Data on point defects in crystals that contain oxygen: change in volume per atom and distance to the site's neighbours

This table collects the calculated change in volume per atom and distance to the site's neighbours of 9 point defects in crystals that contain oxygen. All values come from r2SCAN calculations carried out in VASP.

```
crystal     crystal structure                      defect  change in volume (%)  mean distance to neighbours (Å)
NaNO3                    R-3c                      25% Ge                  4.63                            1.719
NaMgBO3                  C2/c                      25% Ge                  8.65                            1.750
ZnCdO2                   P3m1                     12.5% N                 −0.17                            2.020
Zn2Al3GaO8               R-3m  In-doped, cell of 28 atoms                  3.91                            2.090
SnO2                     Pa-3   P-doped, cell of 24 atoms                  8.15                            2.169
La2O3                    Ia-3  Sc-doped, cell of 40 atoms                 −2.43                            2.212
Ba2TiPbO6               Fm-3m   F-doped, cell of 30 atoms                  2.47                            2.255
NaIO2F2                  Cmcm  Hg-doped, cell of 24 atoms                  6.40                            2.567
K2O              antifluorite   F-doped, cell of 24 atoms                  4.03                            2.908
```

The largest change in volume per atom in the table belongs to NaMgBO3 with 25% Ge, at 8.65 %, and the smallest to Sc-doped La2O3, at −2.43 %. Within this set of crystals, the change in volume per atom cannot be read off from the distance to the site's neighbours. Of the crystals listed, 3 contain sodium. Their mean change in volume per atom is 6.56 %, compared with 2.66 % for the others.